Density of states near the Fermi level, distance to the site's neighbours and change in volume per atom of point defects in crystals that contain tantalum

For 14 point defects in crystals that contain tantalum I calculated the density of states near the Fermi level, distance to the site's neighbours and change in volume per atom with PBEsol, using the unnamed plane-wave code. The results are in the table below.

```
crystal     crystal structure                      defect  DOS within 0.4 eV of the Fermi level (states/eV per atom)  mean distance to neighbours (Å)  change in volume (%)
TaMoN                  P4/nmm                    12.5% As                                                       0.27                             2.42                   5.2
Ti4TaAl2C3                R3m   S-doped, cell of 40 atoms                                                       0.36                             2.26                   1.4
TaSi2C3                  P3m1  Sc-doped, cell of 48 atoms                                                       0.18                             2.11                   0.4
Ta5NbN6                    Cm  Ru-doped, cell of 24 atoms                                                       0.23                             2.29                   0.6
Ta5B6                    Cmmm                     8.33% N                                                       0.28                             2.08                   1.1
Ta2NbN3                    P3  Bi-doped, cell of 36 atoms                                                       0.14                             2.28                   1.7
TaC                 rock salt                    6.25% Al                                                       0.32                             2.17                  -0.7
Ta5NbC3                    Cm                        5% V                                                       0.34                             2.08                  -0.8
TiTaSi4                  Amm2                      25% Ge                                                       0.43                             2.62                   3.1
Ba2NaTa3O9              P-3m1   N-doped, cell of 30 atoms                                                       0.17                             1.95                   0.3
TaWMo                    I4mm  Zr-doped, cell of 27 atoms                                                       0.49                             2.97                   0.6
TaNbN2                  P-6m2                       25% F                                                       0.35                             2.54                  18.4
TaNb4N5                 P-6m2                        5% C                                                       0.21                             2.21                   0.2
TiTaNb2C4                P2/m  Sc-doped, cell of 32 atoms                                                       0.32                             2.23                   0.4
```

- As a rule, the larger the distance to the site's neighbours, the larger the change in volume per atom, although the trend is not strict.
- Zr-doped TaWMo does not fit the trend. Compared with Bi-doped Ta2NbN3, its distance to the site's neighbours is larger (2.97 Å against 2.28 Å), while its change in volume per atom is smaller (0.6 % against 1.7 %).
- A further case is TaNb4N5 with 5% C compared with Ta5B6 with 8.33% N. Its distance to the site's neighbours is larger (2.21 Å versus 2.08 Å), and still the change in volume per atom comes out smaller for TaNb4N5 with 5% C, at 0.2 % against 1.1 % for Ta5B6 with 8.33% N.
- The 5 crystals that contain nitrogen have a mean change in volume per atom of 5.2 %. The others average 0.6 %.
- Change in volume per atom ranges from -0.8 % for Ta5NbC3 with 5% V up to 18.4 % for TaNbN2 with 25% F.